The table lists the bulk modulus, volume per atom and Young's modulus of 7 crystals of space group I-4m2 that contain antimony, calculated with PET-MAD-S 1.6+D3(BJ) in UPET 0.3.1.

| crystal | bulk modulus (GPa) | volume per atom (Å³) | Young's modulus (GPa) |
|---|---|---|---|
| Ga3In2SbAs4 | 58.54 | 25.7 | 78.38 |
| In5SbAs4 | 54.55 | 29.2 | 61.37 |
| AlGa2Sb3 | 51.69 | 28.6 | 69.71 |
| Al2InSb3 | 49.42 | 30.7 | 61.61 |
| Al3GaIn4Sb8 | 47.36 | 31.5 | 58.89 |
| Ga3In2Sb5 | 46.86 | 30.8 | 62.34 |
| AlGa3In4Sb8 | 46.52 | 31.4 | 60.26 |

Of all entries, Ga3In2SbAs4 reaches the highest Young's modulus with 78.38 GPa, while Al3GaIn4Sb8 stays at 58.89 GPa, the lowest value listed. Sorting by volume per atom roughly reverses the order by Young's modulus: a larger volume per atom mostly goes with a lower Young's modulus. The tendency does not hold for Ga3In2Sb5 and In5SbAs4. With a volume per atom of 30.8 Å³ against 29.2 Å³, Ga3In2Sb5 still has a Young's modulus of 62.34 GPa, which is higher than the 61.37 GPa of In5SbAs4.